**Table of density, formation energy, Fermi velocity and volume per atom for crystals that contain aluminium**

For 8 crystals that contain aluminium, the density, formation energy, Fermi velocity and volume per atom were calculated with LDA using GPAW 26.7.0. The results are given in the table.

| crystal | structure | density (g/cm³) | formation energy (eV/atom) | mean Fermi velocity (×10⁵ m/s) | volume per atom (Å³) |
|---|---|---|---|---|---|
| MnCrAl2 | Heusler | 5.350 | -0.043 | 3.27 | 12.49 |
| MnAl3 | Cu3Au type | 4.189 | -0.092 | 4.08 | 13.47 |
| Al2NiRh | Heusler | 7.272 | -0.833 | 5.08 | 12.31 |
| Al2CuRh | P4/mmm | 7.170 | -0.658 | 7.55 | 12.76 |
| LiZnAl | P4mm | 3.435 | -0.006 | 9.16 | 16.00 |
| Al2BiP | R-3m | 6.092 | -0.126 | 9.91 | 20.03 |
| Al2Pt | antifluorite | 8.227 | -0.887 | 10.05 | 16.76 |
| Al3Ag | P-6m2 | 4.925 | -0.043 | 10.75 | 15.91 |

The Fermi velocity ranges from 3.27 ×10⁵ m/s for MnCrAl2 to 10.75 ×10⁵ m/s for Al3Ag. With some exceptions, the crystals with a larger volume per atom are also those with a higher Fermi velocity. Al2BiP and Al3Ag do not follow this trend. Al2BiP has the larger volume per atom (20.03 Å³ against 15.91 Å³), but its Fermi velocity is lower (9.91 ×10⁵ m/s against 10.75 ×10⁵ m/s). LDA commonly underestimates volumes by a small amount, which raises the calculated densities slightly.